### Computed ionisation energy and mean nearest-neighbour distance for films that contain strontium

Listed here are 8 films that contain strontium with their ionisation energy and mean nearest-neighbour distance, calculated with r2SCAN in GPAW.

```
crystal       crystal structure    film  ionisation energy (eV)  mean nearest-neighbour distance (Å)
SrS(110)              rock salt  16.9 Å                   4.271                                 2.96
SrGe2(11-20)          CdI2 type   4.1 Å                   3.698                                 2.73
SrMgSe2(110)             P4/mmm   8.9 Å                   4.718                                 2.81
Sr3P4(010)                 Fdd2   8.6 Å                   3.254                                 2.59
SrCaPCl(110)             P4/mmm  15.2 Å                   3.425                                 2.88
SrTe(001)             rock salt  13.4 Å                   4.754                                 3.32
SrCaTe2(110)             P4/mmm  12.9 Å                   4.798                                 3.22
SrC2(110)                I4/mmm  14.6 Å                   4.820                                 1.76
```

SrTe(001) has the largest mean nearest-neighbour distance, at 3.32 Å, and SrC2(110) the smallest, at 1.76 Å. No clear relation between the ionisation energy and the mean nearest-neighbour distance is apparent in these data. The ionisation energy of SrCaTe2(110) (4.798 eV) is close to that of SrC2(110) (4.820 eV). The mean nearest-neighbour distance, however, is 3.22 Å for SrCaTe2(110) and 1.76 Å for SrC2(110).